## Computed maximum atomic spin moment and degree of spin polarisation near the Fermi level for a set of crystals that contain copper

For 9 crystals that contain copper, the maximum atomic spin moment and degree of spin polarisation near the Fermi level were calculated with PBE, using FLEUR. The table collects the results. The crystal structures had been relaxed with PBEsol before these calculations.

| crystal | structure | max. spin moment of an atom (μB) | degree of spin polarisation (%) |
|---|---|---|---|
| CuRh | WC type | 0.3 | 14.70 |
| CuRh | CsCl type | 0.7 | 22.12 |
| CoCu2 | CdI2 type | 1.5 | 52.95 |
| Ni2Cu3 | R-3m | 0.4 | 53.14 |
| CoCu2 | I4/mmm | 1.6 | 60.32 |
| FeCoCuPd | Pmmm | 2.9 | 60.72 |
| Co2NiCu | Pmm2 | 1.7 | 69.09 |
| CoNi2Cu | P-6m2 | 1.7 | 69.67 |
| CoCu2 | fluorite | 1.5 | 77.81 |

CoCu2 (fluorite) has the highest degree of spin polarisation near the Fermi level in the table, 77.81 %, and CuRh (WC type) has the lowest, at 14.70 %. Crystals with a larger maximum atomic spin moment mostly have a higher degree of spin polarisation near the Fermi level as well.

The tendency does not hold for FeCoCuPd and CoCu2 (fluorite). The maximum atomic spin moment of FeCoCuPd is larger (2.9 μB against 1.5 μB), but its degree of spin polarisation near the Fermi level is lower (60.72 % against 77.81 %). Among the 6 crystals that contain cobalt, the mean degree of spin polarisation near the Fermi level is 65.09 %. The other crystals give a mean of 29.99 %.